A table of point defects in crystals that contain sulfur with their change in volume per atom and distance to the site's neighbours

Below are 6 point defects in crystals that contain sulfur. Their change in volume per atom and distance to the site's neighbours come from r2SCAN+D3(BJ) calculations carried out in VASP.

| crystal | crystal structure | defect | change in volume (%) | mean distance to neighbours (Å) |
|---|---|---|---|---|
| Cd6TeS5 | P3m1 | 16.7% Li | -2.60 | 2.48 |
| Sn2Se3S | P-3m1 | 8.33% Nb | -0.42 | 2.61 |
| Hf3SeS5 | P3m1 | Sc-doped, cell of 36 atoms | -0.09 | 2.62 |
| Al2SeS | P3m1 | Br-doped, cell of 48 atoms | 0.23 | 2.65 |
| Nb2WMoS8 | Pmm2 | 12.5% Bi | 2.01 | 2.68 |
| Sn2SeS3 | Cm | 16.7% Cl | 2.70 | 2.78 |

Ranking the crystals by distance to the site's neighbours gives the same ranking as by change in volume per atom, with no exception. The change in volume per atom ranges from -2.60 % for Cd6TeS5 with 16.7% Li to 2.70 % for Sn2SeS3 with 16.7% Cl.